Maximum zone-centre phonon frequency without LO shift, volume per atom and minimum optical phonon frequency of crystals that contain mercury from calculation

For 19 crystals that contain mercury, the maximum zone-centre phonon frequency without LO shift, volume per atom and minimum optical phonon frequency listed here were calculated with MACE-MPA-0, using MACE. Unlike the other columns, the mean atomic mass comes from the formula, not from the calculations.

| crystal | structure | max. phonon at Γ, no LO shift (cm⁻¹) | volume per atom (Å³) | min. optical phonon at Γ (cm⁻¹) | mean atomic mass (u) |
|---|---|---|---|---|---|
| Be3HgO4 | Amm2 | 928.3 | 10.165 | -157 | 36.45 |
| Ta2CuHgO6 | R32 | 810.8 | 12.340 | 60 | 72.20 |
| Nd2HgSiO6 | P4/mmm | 981.8 | 13.066 | -367 | 61.31 |
| ZrHgN2 | R-3m | 526.6 | 13.692 | -58 | 79.96 |
| MgZn2HgO4 | Ima2 | 548.5 | 14.394 | 27 | 52.46 |
| GaNi3Hg2 | P4/mmm | 184.5 | 14.697 | 57 | 107.83 |
| La2HgSnO6 | P4/mmm | 730.8 | 14.931 | -216 | 69.31 |
| Ca2Ga2HgO6 | R-3m | 729.1 | 16.915 | -201 | 46.93 |
| Be3HgSeS3 | P3m1 | 574.5 | 18.010 | 44 | 50.35 |
| Ba2In2HgO6 | R-3m | 607.6 | 20.102 | -138 | 72.81 |
| GdAlHg | P6_3/mmc | 263.8 | 23.080 | -67 | 128.27 |
| Zn3HgTeS3 | Cm | 274.8 | 23.934 | 30 | 77.56 |
| CeIn3Hg2Rh | P-4m2 | 166.7 | 24.118 | 45 | 141.24 |
| Zn2Hg2SeS3 | R3m | 299.3 | 24.435 | 25 | 88.39 |
| HgPb2S3 | Immm | 215.3 | 25.188 | -72 | 118.53 |
| Mg3Hg5SeS7 | P3m1 | 339.3 | 26.030 | 15 | 86.20 |
| MgHg3S4 | Pm | 302.1 | 26.131 | 23 | 94.29 |
| HgPb3Se4 | R-3m | 155.0 | 28.520 | 25 | 142.26 |
| Na2Hg | I4/mcm | 136.3 | 30.765 | 34 | 82.19 |

Crystals with a larger volume per atom mostly have a lower maximum zone-centre phonon frequency without LO shift. An exception appears with Mg3Hg5SeS7 and GaNi3Hg2. Although Mg3Hg5SeS7 has the larger volume per atom (26.030 Å³ against 14.697 Å³), its maximum zone-centre phonon frequency without LO shift of 339.3 cm⁻¹ is higher than the 184.5 cm⁻¹ of GaNi3Hg2. Ca2Ga2HgO6 and ZrHgN2 likewise run against the tendency, since Ca2Ga2HgO6 combines a larger volume per atom (16.915 Å³ versus 13.692 Å³ for ZrHgN2) with a maximum zone-centre phonon frequency without LO shift of 729.1 cm⁻¹, which is higher than the 526.6 cm⁻¹ found for ZrHgN2. Among the 7 crystals that contain oxygen, the mean volume per atom is 14.559 Å³, compared with 23.217 Å³ for the remaining ones. Across the table, the volume per atom is largest for Na2Hg (30.765 Å³) and smallest for Be3HgO4 (10.165 Å³). Similar in volume per atom (14.697 Å³ and 14.931 Å³), the crystals GaNi3Hg2 and La2HgSnO6 nonetheless differ markedly in maximum zone-centre phonon frequency without LO shift, at 184.5 cm⁻¹ and 730.8 cm⁻¹. By convention, an imaginary phonon frequency is reported here as a negative number. Any such entry in the table means that the structure, as given, is not stable.